**Table of degree of spin polarisation near the Fermi level, basal-plane Drude plasma energy and basal-plane product of resistivity and mean free path for crystals of three elements**

The values in the following table are the degree of spin polarisation near the Fermi level, basal-plane Drude plasma energy and basal-plane product of resistivity and mean free path of 6 crystals of three elements. I obtained them from PBEsol calculations carried out in VASP 6.6.1.

\begin{tabular}{lrrrr}
\hline
crystal & structure & degree of spin polarisation (\%) & basal-plane Drude plasma energy (eV) & basal-plane product of resistivity and mean free path (×10⁻¹⁶ Ω m²) \\
\hline
CoNi2Pd & P3m1 & 75 & 6.2 & 5.47 \\
TiNi2Cu & R3m & 26 & 5.0 & 6.12 \\
TlCo2Se2 & I4/mmm & 19 & 4.1 & 11.68 \\
FeCoNi2 & I-4m2 & 67 & 5.7 & 7.37 \\
Al3Co2Ir & P4/mmm & 18 & 3.8 & 15.16 \\
NiCu2Ru & I4/mmm & 52 & 3.6 & 10.47 \\
\hline
\end{tabular}

On the whole, the basal-plane product of resistivity and mean free path is smaller where the degree of spin polarisation near the Fermi level is higher. The tendency does not hold for FeCoNi2 and TiNi2Cu: with 67 % the degree of spin polarisation near the Fermi level of FeCoNi2 is higher than the 26 % of TiNi2Cu, while the basal-plane product of resistivity and mean free path of FeCoNi2, 7.37 ×10⁻¹⁶ Ω m², is larger than that of TiNi2Cu, 6.12 ×10⁻¹⁶ Ω m². I find the highest degree of spin polarisation near the Fermi level for CoNi2Pd and the lowest for Al3Co2Ir, at 75 % and 18 % respectively.